For 9 films that contain tellurium, the ionisation energy and minimum direct gap were calculated with PBEsol+D3(BJ), using VASP, and are collected in the following table. The crystal structures had been relaxed with PBEsol before these calculations were made.

| crystal | crystal structure | film | ionisation energy (eV) | minimum direct gap (eV) |
|---|---|---|---|---|
| LiTeH(110) | Pmc2_1 | 7.4 Å | 5.1 | 2.654 |
| Na2Li2TeSe(11-20) | R3m | 9.4 Å | 4.5 | 2.243 |
| Zn2TeS(11-20) | P3m1 | 8.1 Å | 5.5 | 1.993 |
| K4TeSe(11-20) | R-3m | 11.1 Å | 3.8 | 1.883 |
| CaTe(001) | rock salt | 18.9 Å | 4.6 | 1.480 |
| LaBiTeO2(101) | – | 8 Å, La at the surface | 2.4 | 1.369 |
| HgCdTe2(11-20) | P3m1 | 9.2 Å | 5.2 | 1.171 |
| Bi2TeO2(101) | – | 8 Å, Bi at the surface | 4.1 | 1.127 |
| Sb4Te3Se3(010) | C2/m | 8.3 Å | 4.9 | 0.881 |

The ionisation energy is highest for Zn2TeS(11-20) (5.5 eV) and lowest for LaBiTeO2(101) (2.4 eV). No clear relation between the minimum direct gap and the ionisation energy can be seen in this table.